## Minimum direct gap, mean nearest-neighbour distance and density in crystals of two elements

For this comparison I took 8 crystals of two elements and calculated their minimum direct gap, mean nearest-neighbour distance and density with revPBE+D3(BJ), using CP2K. No calculation lies behind the mean atomic mass. The formula fixes it.

```
crystal  structure  minimum direct gap (eV)  mean nearest-neighbour distance (Å)  density (g/cm³)  mean atomic mass (u)
CdS      NiAs type                    0.804                                2.714             6.01                 72.23
ZnTe      wurtzite                    1.424                                2.625             5.74                 96.49
MgO2          R-3m                    2.450                                1.696             3.01                 18.77
Si3N4        Fd-3m                    3.551                                1.791             4.11                 20.04
LaCl3       P6_3/m                    4.595                                2.939             3.92                 61.31
Al2O3         Cmcm                    4.704                                1.864             4.20                 20.39
Al2O3         C2/m                    5.128                                1.785             3.64                 20.39
BN       NiAs type                    5.334                                1.742             3.90                 12.41
```

The largest mean nearest-neighbour distance in the table belongs to LaCl3, at 2.939 Å, and the smallest to MgO2, at 1.696 Å. The mean atomic mass and the mean nearest-neighbour distance largely move in step: the higher the one, the larger the other, as a rule. The tendency does not hold for ZnTe compared with LaCl3. Although the mean atomic mass of ZnTe is higher (96.49 u against 61.31 u), its mean nearest-neighbour distance, 2.625 Å, is smaller than the 2.939 Å of LaCl3.